Computed volume per atom and density for a set of crystals of space group P-4m2

Calculated volume per atom and density are given below for 9 crystals of space group P-4m2. All values were obtained with MACE-MPA-0 using MACE.

| crystal | volume per atom (Å³) | density (g/cm³) |
|---|---|---|
| ReW6Mo | 16.1 | 17.882 |
| Ni3Ag3Sn2 | 15.9 | 9.626 |
| In2BiSb | 37.7 | 6.176 |
| Ba3Zr3In2C2 | 26.8 | 5.828 |
| Sr3Zr3In2C2 | 24.1 | 5.454 |
| Cd2TeS | 31.1 | 5.140 |
| GeSnC14 | 7.4 | 5.052 |
| ZrNbSi2O8 | 10.1 | 5.026 |
| Ca3Zr3In2C2 | 21.5 | 5.006 |

The volume per atom and the density do not appear to be related in any consistent way here. Mean atomic mass in u divided by volume per atom in Å³, multiplied by 1.6605, gives the density in g/cm³. For Ca3Zr3In2C2 21.5 Å³, Sr3Zr3In2C2 24.1 Å³, Ba3Zr3In2C2 26.8 Å³, which differ only in one element taken from successive rows of the same group, the volume per atom rises each time. In terms of volume per atom, In2BiSb comes top with 37.7 Å³ and GeSnC14 bottom with 7.4 Å³. The volume per atom of ReW6Mo, 16.1 Å³, is close to that of Ni3Ag3Sn2, 15.9 Å³. Their density, however, is quite different, at 17.882 g/cm³ and 9.626 g/cm³. These calculations say nothing about whether every crystal listed can be made, and some of them exist only on paper.